# Crystals of space group R3m that contain selenium compared by effective hole mass and effective electron mass

Below are effective hole mass and effective electron mass of 6 crystals of space group R3m that contain selenium. None of the values is measured. They were computed in FLEUR with LDA. These calculations start from structures relaxed with r2SCAN+D3(BJ). The formula determines the mean atomic mass. No calculation was involved.

```
crystal    mean atomic mass (u)  hole mass (mₑ)  electron mass (mₑ)
Sb2TeSeS                  96.43            0.30                0.94
Al2TeSe                   65.13            0.38                0.36
GaSe                      74.35            0.21                0.10
Al2SeS                    41.25            0.54                0.46
BiSbTeSe2                123.26            0.29                0.12
In2SeS                    85.17            0.19                0.10
```

The effective hole mass and the effective electron mass tend to rise together. Crystals with a larger effective hole mass mostly have a larger effective electron mass. Al2TeSe goes against this trend. Its effective hole mass is larger than that of Sb2TeSeS, 0.38 mₑ against 0.30 mₑ. Yet its effective electron mass is smaller, 0.36 mₑ against 0.94 mₑ.